Computed density of states near the Fermi level, change in volume per atom and distance to the site's neighbours for point defects in crystals that contain cobalt

The 7 point defects in crystals that contain cobalt in the table below were calculated with r2SCAN in the unnamed code, and for each we give the density of states near the Fermi level, change in volume per atom and distance to the site's neighbours.

```json
[
  {"crystal": "CoPtO2", "crystal structure": "R-3m", "defect": "P-doped, cell of 28 atoms", "DOS within 0.4 eV of the Fermi level (states/eV per atom)": 0.35, "change in volume (%)": 3.445, "mean distance to neighbours (Å)": 2.061},
  {"crystal": "CoSi2", "crystal structure": "fluorite", "defect": "Nb-doped, cell of 24 atoms", "DOS within 0.4 eV of the Fermi level (states/eV per atom)": 0.37, "change in volume (%)": 2.972, "mean distance to neighbours (Å)": 2.354},
  {"crystal": "FeCo3B4", "crystal structure": "Pm", "defect": "Ga-doped, cell of 32 atoms", "DOS within 0.4 eV of the Fermi level (states/eV per atom)": 0.39, "change in volume (%)": 1.730, "mean distance to neighbours (Å)": 2.244},
  {"crystal": "Co13Pt3", "crystal structure": "P-6m2", "defect": "Ga-doped, cell of 48 atoms", "DOS within 0.4 eV of the Fermi level (states/eV per atom)": 0.81, "change in volume (%)": -0.462, "mean distance to neighbours (Å)": 2.577},
  {"crystal": "Mn2GaCo", "crystal structure": "F-43m", "defect": "Ge-doped, cell of 32 atoms", "DOS within 0.4 eV of the Fermi level (states/eV per atom)": 0.36, "change in volume (%)": 0.336, "mean distance to neighbours (Å)": 2.543},
  {"crystal": "CoPtSiGe", "crystal structure": "Pmc2_1", "defect": "Ni-doped, cell of 32 atoms", "DOS within 0.4 eV of the Fermi level (states/eV per atom)": 0.25, "change in volume (%)": 0.181, "mean distance to neighbours (Å)": 2.562},
  {"crystal": "FeCo", "crystal structure": "CsCl type", "defect": "Ag-doped, cell of 32 atoms", "DOS within 0.4 eV of the Fermi level (states/eV per atom)": 0.32, "change in volume (%)": 1.008, "mean distance to neighbours (Å)": 2.560}
]
```

Crystals with a larger change in volume per atom mostly show a smaller distance to the site's neighbours, although not every pair need follow this. One exception is given by Nb-doped CoSi2 and Ga-doped FeCo3B4: the change in volume per atom is larger for Nb-doped CoSi2 (2.972 %) than for Ga-doped FeCo3B4 (1.730 %), while the distance to the site's neighbours is larger for Nb-doped CoSi2 (2.354 Å) than for Ga-doped FeCo3B4 (2.244 Å). The change in volume per atom is largest for P-doped CoPtO2 (3.445 %) and smallest for Ga-doped Co13Pt3 (-0.462 %).